The table below lists maximum gap near the Fermi level and maximum atomic spin moment for 9 point defects in crystals that contain oxygen, all calculated with LDA in VASP. The geometries used here come from an earlier relaxation with r2SCAN.

```
crystal    crystal structure                        defect  max. gap near the Fermi level (eV)  max. spin moment of an atom (μB)
Li2TaNbO6                 R3    Zr-doped, cell of 40 atoms                               3.460                              0.09
CaMoO4                I4_1/a    Ta-doped, cell of 48 atoms                               3.168                              0.10
BaO2                  I4/mmm    Si-doped, cell of 24 atoms                               1.281                              0.38
NbSbO4                Pna2_1                      12.5% Sn                               1.439                              0.38
Mg2HfGeO6                 R3  Ge vacancy, cell of 39 atoms                               3.653                              0.47
Cd2SnO4                 Pbam  Sn vacancy, cell of 27 atoms                               0.471                              0.54
MoO3                  P2_1/c    Lu-doped, cell of 32 atoms                               1.148                              0.64
MgO                rock salt    Rh-doped, cell of 54 atoms                               1.312                              0.72
Bi2SeO2               I4/mmm    Re-doped, cell of 45 atoms                               0.258                              1.36
```

Crystals with a larger maximum atomic spin moment tend to have a smaller maximum gap near the Fermi level. Against the trend, the Ge vacancy in Mg2HfGeO6 combines a larger maximum atomic spin moment than Ta-doped CaMoO4 (0.47 μB versus 0.10 μB) with a larger maximum gap near the Fermi level (3.653 eV versus 3.168 eV). Of the crystals listed, Re-doped Bi2SeO2 has the largest maximum atomic spin moment, 1.36 μB, and Zr-doped Li2TaNbO6 the smallest, 0.09 μB.